**Calculated Debye temperature and mean nearest-neighbour distance of crystals of space group R3**

For 10 crystals of space group R3, Debye temperature and mean nearest-neighbour distance were calculated with r2SCAN, using the unnamed plane-wave code.

| crystal | elastic Debye temperature (K) | mean nearest-neighbour distance (Å) |
|---|---|---|
| PdPt3Te3Se5 | 208 | 2.6111 |
| La4Y2O9 | 329 | 2.3443 |
| MgZnSn2O6 | 495 | 2.0330 |
| HfTiNi2O6 | 521 | 1.9638 |
| YSc2InO6 | 539 | 2.1101 |
| YAlGaInO6 | 576 | 1.9652 |
| LuSc2AlO6 | 589 | 1.9907 |
| AlGa5N6 | 671 | 1.9213 |
| Sc2AlGaO6 | 694 | 1.9344 |
| AlGa3O6 | 698 | 1.9014 |

Where the mean nearest-neighbour distance is larger, the Debye temperature is usually lower. Compare LuSc2AlO6 and HfTiNi2O6: the mean nearest-neighbour distance is larger for LuSc2AlO6 (1.9907 Å, against 1.9638 Å), but the Debye temperature is higher (589 K, against 521 K). AlGa3O6 has the highest Debye temperature in the table, 698 K, and PdPt3Te3Se5 the lowest, 208 K. 5 crystals here contain aluminium. Their Debye temperature averages 646 K, against 418 K for the others. Not every crystal here is known to be makeable. Calculations of this kind cannot settle that, and some of these crystals exist only on paper.